Calculated net spin moments per atom of crystals that contain germanium

We calculated the net spin moments per atom of 7 crystals that contain germanium. The method was PBEsol. The calculations ran in CP2K 2026.2. The crystal structures were relaxed beforehand with r2SCAN. The mean atomic mass is not a result of the calculations. It follows from the formula.

```
crystal,mean atomic mass (u),net moment per atom (μB)
Mn4GeTe5 (R-3m),93.0,1.951
MnPtGe (P4_2/mmc),107.5,1.390
GaNi9Ge2 (P-3m1),61.9,0.050
MnGeO3 (R-3),35.1,0.000
Mn2SiGe (P2_1),52.6,0.962
In2CuGeO6 (P-6m2),46.2,0.123
RuGe3O8 (Immm),37.2,0.163
```

Crystals with a higher mean atomic mass mostly have a larger net spin moment per atom as well. Compare GaNi9Ge2 with RuGe3O8. GaNi9Ge2 has a mean atomic mass of 61.9 u, RuGe3O8 one of 37.2 u. Still, GaNi9Ge2 has a smaller net spin moment per atom, with 0.050 μB against 0.163 μB. Mn4GeTe5 has the largest net spin moment per atom, with 1.951 μB. MnGeO3 has the smallest, with 0.000 μB. 3 crystals in the table contain oxygen. Their mean net spin moment per atom is 0.095 μB. The mean for the others is 1.088 μB.